# Crystals that contain lead: formation energy and maximum zone-centre phonon frequency without LO shift

We tabulate the formation energy and maximum zone-centre phonon frequency without LO shift for 8 crystals that contain lead. Every entry was calculated. The method is BEEF-vdW, and the program is VASP.

| crystal | structure | formation energy (eV/atom) | max. phonon at Γ, no LO shift (cm⁻¹) |
|---|---|---|---|
| NbAlPb2O6 | Fm-3m | -2.216 | 768 |
| FeCo2Pb | Heusler | 0.339 | 189 |
| Sr2PbO4 | I4/mmm | -2.061 | 582 |
| MgBePb2As4 | I-4 | -0.065 | 468 |
| MgSnPbS3 | P3m1 | -0.821 | 274 |
| Fe2CoPb | F-43m | 0.380 | 205 |
| CdPbP2 | I-42d | 0.105 | 288 |
| MgSnPbTe3 | P3m1 | -0.489 | 189 |

The maximum zone-centre phonon frequency without LO shift mostly falls as the formation energy grows. A few crystals may break this pattern. An exception: MgBePb2As4 has a formation energy of -0.065 eV/atom, above the -0.821 eV/atom of MgSnPbS3. Its maximum zone-centre phonon frequency without LO shift, 468 cm⁻¹, is higher than the 274 cm⁻¹ of MgSnPbS3. The highest formation energy belongs to Fe2CoPb, with 0.380 eV/atom. The lowest belongs to NbAlPb2O6, with -2.216 eV/atom.